## Crystals that contain beryllium: calculated formation energy and minimum direct gap

This screening covered 9 crystals that contain beryllium. Their formation energy and minimum direct gap were computed with PBEsol in GPAW 26.7.0 and are collected in the table.

| crystal | structure | formation energy (eV/atom) | minimum direct gap (eV) |
|---|---|---|---|
| BeSiN2 | Pca2_1 | -1.191 | 4.371 |
| BeSiN2 | P3m1 | -1.137 | 3.735 |
| BaBeS2 | P3m1 | -1.013 | 2.018 |
| Zn2BeSe3 | I-4m2 | -0.692 | 1.925 |
| Be3Cd3SeS5 | Cm | -0.726 | 1.788 |
| Mg2Zn3BeTe6 | P3m1 | -0.493 | 1.501 |
| CaBe2Sb2 | P-3m1 | -0.310 | 0.998 |
| Zn2BeHgTe4 | Pm | -0.290 | 0.866 |
| ZnBeCd4Te4Se2 | P3m1 | -0.383 | 0.294 |

In this set, a higher formation energy generally comes with a smaller minimum direct gap, although the relation is not strict. Zn2BeSe3 goes against the trend when set beside Be3Cd3SeS5. Its formation energy is higher, -0.692 eV/atom against -0.726 eV/atom, while its minimum direct gap is larger, 1.925 eV against 1.788 eV. Zn2BeHgTe4 has the highest formation energy in the set, at -0.290 eV/atom, while the lowest formation energy belongs to BeSiN2 (Pca2_1), at -1.191 eV/atom. The 3 crystals that contain tellurium have a mean formation energy of -0.389 eV/atom, compared with -0.845 eV/atom for the rest.